Listed below are 14 films that contain germanium together with their ionisation energy and minimum direct gap. These quantities were computed at the r2SCAN level, and VASP 6.6.1 was used for all calculations. Prior to these calculations, all structures were relaxed at the PBEsol level.

| crystal | crystal structure | film | ionisation energy (eV) | minimum direct gap (eV) |
|---|---|---|---|---|
| TiGe2O6(001) | C2 | 17.3 Å | 8.591 | 4.59 |
| Si3GeSn2(010) | Imm2 | 8.3 Å, H-capped | 4.546 | 0.88 |
| Si2GeSnC2(010) | Cm | 3.4 Å | 5.178 | 1.71 |
| Si2GeSn(11-20) | R3m | 8.2 Å, H-capped | 4.763 | 1.36 |
| SiGe2F(001) | – | 10 Å, H-capped, F at the surface | 7.239 | 0.95 |
| CdCu2GeSe4(100) | I-42m | 11.5 Å | 5.833 | 0.98 |
| ZnCd3Ge4N8(010) | – | 14 Å, Zn at the surface | 6.340 | 1.39 |
| SiGe(100) | Iba2 | 10.2 Å, H-capped | 4.248 | 0.26 |
| HgGeSe2(100) | Pmn2_1 | 7.8 Å | 5.689 | 0.63 |
| Ge7C(11-20) | P3m1 | 7.6 Å | 4.702 | 0.49 |
| CdGeN2(010) | – | 14 Å, Cd at the surface | 6.000 | 1.44 |
| Sc2GeS4(100) | I-4m2 | 7.8 Å | 4.722 | 1.20 |
| GeS2(110) | I-42d | 11.8 Å | 6.914 | 2.38 |
| GeSnTe2(110) | P4/mmm | 12.2 Å | 4.139 | 0.49 |

Crystals with a larger minimum direct gap tend to have a higher ionisation energy as well. A deviation is observed for Si2GeSnC2(010) compared with SiGe2F(001). Its minimum direct gap is larger (1.71 eV against 0.95 eV), but its ionisation energy (5.178 eV) is lower than that of SiGe2F(001) (7.239 eV). A further exception is found for Sc2GeS4(100) and HgGeSe2(100). Although the minimum direct gap of Sc2GeS4(100) is larger (1.20 eV against 0.63 eV), its ionisation energy is lower (4.722 eV against 5.689 eV). Among the crystals considered, TiGe2O6(001) has the largest minimum direct gap, at 4.59 eV, while the smallest minimum direct gap, 0.26 eV, is obtained for SiGe(100).